This table holds ionisation energy and minimum direct gap for 7 films with (10-10) faces. The values come from LDA calculations in CP2K 2026.2.

| crystal | crystal structure | film | ionisation energy (eV) | minimum direct gap (eV) |
|---|---|---|---|---|
| ZnSe(10-10) | wurtzite | 3.4 Å | 5.767 | 2.355 |
| ZnS(10-10) | P6_3mc | 7.7 Å | 5.035 | 0.900 |
| Ge(10-10) | P6_3/mmc | 13.9 Å, H-capped | 3.760 | 0.649 |
| AlN(10-10) | wurtzite | 10.8 Å | 5.875 | 2.972 |
| Cs2ZrF6(10-10) | P-3m1 | 21.4 Å | 7.515 | 6.848 |
| MgTe(10-10) | NiAs type | 7.2 Å | 6.060 | 1.720 |
| InN(10-10) | wurtzite | 6.1 Å | 5.522 | 0.631 |

The largest minimum direct gap belongs to Cs2ZrF6(10-10), the smallest to InN(10-10). Where the ionisation energy is higher, the minimum direct gap is mostly larger as well. One exception: MgTe(10-10) has a higher ionisation energy than ZnSe(10-10) (6.060 eV against 5.767 eV), while its minimum direct gap is smaller (1.720 eV against 2.355 eV).